For 17 crystals that contain tellurium, the maximum zone-centre phonon frequency without LO shift, minimum optical phonon frequency and volume per atom were computed at the SevenNet-0 level in SevenNet and are listed here. We did not compute the mean atomic mass. It was obtained from the chemical formula.

```
crystal              mean atomic mass (u)  max. phonon at Γ, no LO shift (cm⁻¹)  min. optical phonon at Γ (cm⁻¹)  volume per atom (Å³)
SiTeO4 (Cmmm)                       36.61                                 734.3                              -96                 11.15
KSrLaTeO6 (F-43m)                   48.92                                 754.2                             -263                 15.50
Mg6Te3SeS2 (Cm)                     55.98                                 323.0                               47                 28.89
P2TeSe (R-3m)                       67.13                                 230.4                             -195                 21.37
CuPb2TeO6 (I4/m)                    70.15                                 598.7                              -77                 13.42
Na2PrTe2F (Cmmm)                    76.85                                 165.1                              -55                 31.96
Sc2Ge3Te3Se3 (C2/m)                 84.32                                 191.2                             -105                 26.70
MgZnTe2 (P-4m2)                     86.22                                 262.2                               54                 31.91
MgSnTeSe (Ima2)                     87.40                                 272.2                              -50                 29.08
Zn4Te3Se (Pm-3m)                    90.41                                 133.3                              -99                 22.80
Sc2Ge2Te5 (Cm)                      97.02                                 179.4                               32                 29.74
Ni3PtTe3Se (P3m1)                  104.12                                 196.8                              -33                 18.71
Sn3Te2S (P-3m1)                    107.23                                 185.4                              -55                 30.01
ReTeS (F-43m)                      115.29                                 393.0                               60                 22.81
Cd2PbTe2Se (Imm2)                  127.70                                 143.8                               28                 37.54
CdPbTe2 (I4/mcm)                   143.70                                 141.2                              -49                 31.74
YbPbTe2 (R-3m)                     158.86                                 110.1                               42                 33.82
```

As a tendency, a larger volume per atom went with a lower maximum zone-centre phonon frequency without LO shift in this table. Comparing MgZnTe2 with Zn4Te3Se gave an exception. MgZnTe2 had a larger volume per atom, 31.91 Å³ against 22.80 Å³, and still a maximum zone-centre phonon frequency without LO shift that was higher, 262.2 cm⁻¹ against 133.3 cm⁻¹. Another case that did not fit was Mg6Te3SeS2 compared with Ni3PtTe3Se. With 28.89 Å³, Mg6Te3SeS2 had the larger volume per atom of the two (Ni3PtTe3Se: 18.71 Å³). Its maximum zone-centre phonon frequency without LO shift, however, was higher, with 323.0 cm⁻¹ for Mg6Te3SeS2 and 196.8 cm⁻¹ for Ni3PtTe3Se. We recorded imaginary phonon frequencies as negative numbers in the table. Any such value indicated that the structure was not stable as it stood.